# Table of maximum shift of a host atom and outward shift of the neighbours for point defects in crystals that contain tellurium

This table collects maximum shift of a host atom and outward shift of the neighbours for 10 point defects in crystals that contain tellurium, all obtained from PBE+D3(BJ) calculations in VASP.

| crystal | crystal structure | defect | max. shift of a host atom (Å) | mean outward shift of neighbours (Å) |
|---|---|---|---|---|
| InTe | P6_3/mmc | Te-on-In antisite, cell of 32 atoms | 1.742 | 0.32 |
| HfTeSe | P3m1 | Te vacancy, cell of 26 atoms | 0.287 | 0.28 |
| As2Te3 | C2/m | Te-on-As antisite (next to 6 Te), cell of 30 atoms | 0.192 | 0.15 |
| Sb4Te3Se3 | Cm | Sb vacancy (site 1 of 4), cell of 29 atoms | 0.167 | -0.06 |
| ScSbTe2Se | R3m | Se vacancy, cell of 34 atoms | 0.139 | 0.14 |
| ZrMoTeS3 | P3m1 | Zr-on-Mo antisite, cell of 24 atoms | 0.092 | 0.09 |
| WMoTeSe3 | P3m1 | Se vacancy (site 3 of 6), cell of 35 atoms | 0.070 | 0.00 |
| TaMoTe2S2 | P-6m2 | Mo vacancy, cell of 23 atoms | 0.067 | 0.04 |
| Hf3TeSe3S2 | P3m1 | Te vacancy, cell of 35 atoms | 0.058 | -0.02 |
| PtTeSe | P3m1 | Te-on-Se antisite, cell of 27 atoms | 0.027 | 0.03 |

The extremes of maximum shift of a host atom are 1.742 Å for the Te-on-In antisite in InTe and 0.027 Å for the Te-on-Se antisite in PtTeSe. The maximum shift of a host atom and the outward shift of the neighbours tend to rise together. Where the maximum shift of a host atom is larger, the outward shift of the neighbours is mostly larger. Compare the Sb vacancy in Sb4Te3Se3 and the Mo vacancy in TaMoTe2S2. The maximum shift of a host atom is 0.167 Å for the Sb vacancy in Sb4Te3Se3 and 0.067 Å for the Mo vacancy in TaMoTe2S2, and the outward shift of the neighbours is -0.06 Å for the Sb vacancy in Sb4Te3Se3 and 0.04 Å for the Mo vacancy in TaMoTe2S2. The crystal with the larger maximum shift of a host atom thus has the smaller outward shift of the neighbours, against the tendency.